We look at 8 films that contain yttrium in this table. The surface energy and minimum direct gap were calculated with PBE, using VASP 6.6.1.

```json
[
  {"crystal": "YSc2In2N5(110)", "crystal structure": "I4mm", "film": "7.0 Å", "surface energy (J/m²)": 0.841, "minimum direct gap (eV)": 0.367},
  {"crystal": "YSc2Al2N5(100)", "crystal structure": "C2/m", "film": "18.4 Å", "surface energy (J/m²)": 2.606, "minimum direct gap (eV)": 0.683},
  {"crystal": "YZnAsO(100)", "crystal structure": "P4/nmm", "film": "4.0 Å", "surface energy (J/m²)": 0.672, "minimum direct gap (eV)": 1.019},
  {"crystal": "YScAlInN4(010)", "crystal structure": "Cm", "film": "8.8 Å", "surface energy (J/m²)": 1.074, "minimum direct gap (eV)": 1.305},
  {"crystal": "Y2SO2(11-20)", "crystal structure": "P-3m1", "film": "3.8 Å", "surface energy (J/m²)": 1.014, "minimum direct gap (eV)": 2.724},
  {"crystal": "Y2O3(11-20)", "crystal structure": "P-3m1", "film": "3.7 Å", "surface energy (J/m²)": 1.142, "minimum direct gap (eV)": 3.054},
  {"crystal": "Y2ScNbO7(010)", "crystal structure": "Cm", "film": "14.4 Å", "surface energy (J/m²)": 1.175, "minimum direct gap (eV)": 3.743},
  {"crystal": "KYF4(11-20)", "crystal structure": "R-3m", "film": "10.1 Å", "surface energy (J/m²)": 0.382, "minimum direct gap (eV)": 6.342}
]
```

The minimum direct gap and the surface energy do not follow each other in any clear way in this set. YSc2Al2N5(100) has the highest surface energy in the table, at 2.606 J/m². KYF4(11-20) has the lowest surface energy, at 0.382 J/m². The 3 crystals that contain nitrogen have a mean surface energy of 1.507 J/m². For the others the mean is 0.877 J/m².